# Calculated maximum gap near the Fermi level and maximum atomic spin moment of point defects in crystals that contain oxygen

For this exercise we take 19 point defects in crystals that contain oxygen and tabulate their maximum gap near the Fermi level and maximum atomic spin moment. Every value was calculated with LDA, using CP2K. It should be borne in mind that the atomic positions and cell shapes come from a prior relaxation with PBEsol.

```
crystal    crystal structure                                                                defect  max. gap near the Fermi level (eV)  max. spin moment of an atom (μB)
Y2O3                  P6/mmm                                           Y vacancy, cell of 29 atoms                               2.371                              0.22
La2Ti2O7              Cmc2_1                                                               3.57% N                               1.837                              0.78
MnO                     R-3m  Fe-doped, −3.6% biaxial strain in the (0001) plane, cell of 28 atoms                               0.504                              4.53
MgZn3O4                   Cm                                            Mn-doped, cell of 48 atoms                               0.641                              4.59
ZrO2                P4_2/nmc                                            Zn-doped, cell of 24 atoms                               3.734                              0.25
AlBiO3                   R3c                                            Ge-doped, cell of 40 atoms                               1.705                              0.46
YAsO4               I4_1/amd                                     As interstitial, cell of 37 atoms                               0.977                              0.48
MgO                rock salt                                             P-doped, cell of 32 atoms                               2.736                              0.71
Mg2TiGeO6                 R3                                   Mg-on-Ge antisite, cell of 40 atoms                               3.194                              0.26
NaSbO3                   R-3                                          Sb vacancy, cell of 39 atoms                               1.723                              0.75
LaYAl2O6                 R32                                            Hg-doped, cell of 40 atoms                               3.730                              0.16
KAlGeO4                 P31c                                            Ga-doped, cell of 42 atoms                               3.564                              0.19
YSc3O6                    R3                                           Y vacancy, cell of 39 atoms                               3.978                              0.56
CsAlO2                 Fd-3m                                            Zn-doped, cell of 32 atoms                               3.968                              0.15
Al3GaO6                   Cm                                             N-doped, cell of 30 atoms                               2.782                              0.88
SiO2                  Pna2_1                                                                25% Sb                               3.248                              0.46
Al3InO6                   R3                                          In vacancy, cell of 39 atoms                               3.543                              0.51
TiO2                P4_2/mnm                                      F interstitial, cell of 25 atoms                               0.829                              0.49
MgZn4O5                 C2/m                                            Ni-doped, cell of 30 atoms                               0.823                              1.48
```

The largest maximum atomic spin moment in the table belongs to Mn-doped MgZn3O4, at 4.59 μB, and the smallest to Zn-doped CsAlO2, at 0.15 μB. The maximum atomic spin moment and the maximum gap near the Fermi level broadly move in opposite directions: the crystals with a larger maximum atomic spin moment are, for the most part, those with a smaller maximum gap near the Fermi level. Compare the Y vacancy in YSc3O6 with the Y vacancy in Y2O3. The maximum atomic spin moment of the Y vacancy in YSc3O6 is larger (0.56 μB against 0.22 μB), while its maximum gap near the Fermi level is larger (3.978 eV against 2.371 eV).